Crystals of four elements: volume per atom and density

The volume per atom and density of 10 crystals of four elements were calculated with PBE in GPAW, and the results are collected in the following table. The mean atomic mass listed in the table is obtained from the formula and does not depend on the calculations.

```
crystal,volume per atom (Å³),density (g/cm³),mean atomic mass (u)
Rb2Sn2I3Cl3 (Pmmm),42.2,3.521,90
YScAl2N4 (P3m1),13.4,3.765,30
ZnGeAsP (I2_12_12_1),22.0,4.612,61
GaInTeSe (P4/mbm),29.0,5.607,98
Sc2TaNbSe6 (R3),22.5,6.190,84
Zr3WSi5Ge3 (P2),16.4,6.886,68
Ba2TaPO6 (P4/mmm),14.0,6.895,58
MgZnW2O8 (P2),11.3,7.156,49
ZrTaSiC (P4/mmm),15.1,8.570,78
YRe2SiC (Cmcm),15.7,10.639,100
```

- The largest volume per atom in the table belongs to Rb2Sn2I3Cl3 (42.2 Å³), the smallest volume per atom to MgZnW2O8 (11.3 Å³).
- A higher mean atomic mass is, for most entries, accompanied by a larger volume per atom.
- This does not apply to every pair. YRe2SiC has a higher mean atomic mass than Sc2TaNbSe6 (100 u and 84 u) and nevertheless a smaller volume per atom (15.7 Å³ and 22.5 Å³).
- A further deviation concerns ZrTaSiC. Its mean atomic mass is higher than that of ZnGeAsP (78 u against 61 u), but its volume per atom is nevertheless smaller, at 15.1 Å³ compared with 22.0 Å³ for ZnGeAsP.

Calculations such as these cannot establish that every crystal listed can be made. Some of them exist only on paper.